For 14 crystals of 5 elements we calculated the effective electron mass and minimum direct gap with PBE in CP2K, and the results are in the table below. The structures used here come from an earlier relaxation with PBEsol. The mean atomic mass in the table comes straight from the formula, not from the calculations.

```
crystal,mean atomic mass (u),electron mass (mₑ),minimum direct gap (eV)
BaMgWMoO8 (I-4),47.5,1.578,3.300
Ba3NbGa3Si2O14 (P321),43.2,0.914,3.728
BaCaTiSnO6 (I-4),44.0,0.721,2.943
BaSrHfTiO6 (I-4),54.7,0.699,2.533
Li2SiSnCO7 (P2_1/m),23.7,0.624,3.362
BaSrZrTiO6 (P4_2/m),46.0,0.604,2.522
BaSrZrTiO6 (Pmmm),46.0,0.575,2.413
CaScPbBiO6 (F-43m),59.7,0.487,2.042
KLaZrHfO6 (F-43m),54.4,0.458,2.905
SrLiHfBiO6 (F-43m),57.8,0.365,1.753
BaMgHfTiO6 (F-43m),48.4,0.352,1.566
BaSrZrPbO6 (Pmmm),61.9,0.295,2.009
ZnCdGeSnO6 (R3),46.5,0.185,1.642
Al2Ga3InAs4P2 (P1),61.6,0.082,1.031
```

There is a rough trend that the minimum direct gap is larger where the effective electron mass is larger. BaCaTiSnO6 and Li2SiSnCO7 do not follow this. The effective electron mass of BaCaTiSnO6 is larger (0.721 mₑ versus 0.624 mₑ), but its minimum direct gap of 2.943 eV is smaller than the 3.362 eV of Li2SiSnCO7. We see this again for BaSrZrTiO6 (P4_2/m) compared with KLaZrHfO6: the effective electron mass is 0.604 mₑ for BaSrZrTiO6 (P4_2/m) and 0.458 mₑ for KLaZrHfO6, so BaSrZrTiO6 (P4_2/m) has the larger effective electron mass, but the minimum direct gap of BaSrZrTiO6 (P4_2/m) is smaller at 2.522 eV versus 2.905 eV. Of all crystals in the table, BaMgWMoO8 has the largest effective electron mass (1.578 mₑ) and Al2Ga3InAs4P2 the smallest effective electron mass (0.082 mₑ). The 8 crystals that contain barium have a mean effective electron mass of 0.717 mₑ, the others one of 0.367 mₑ.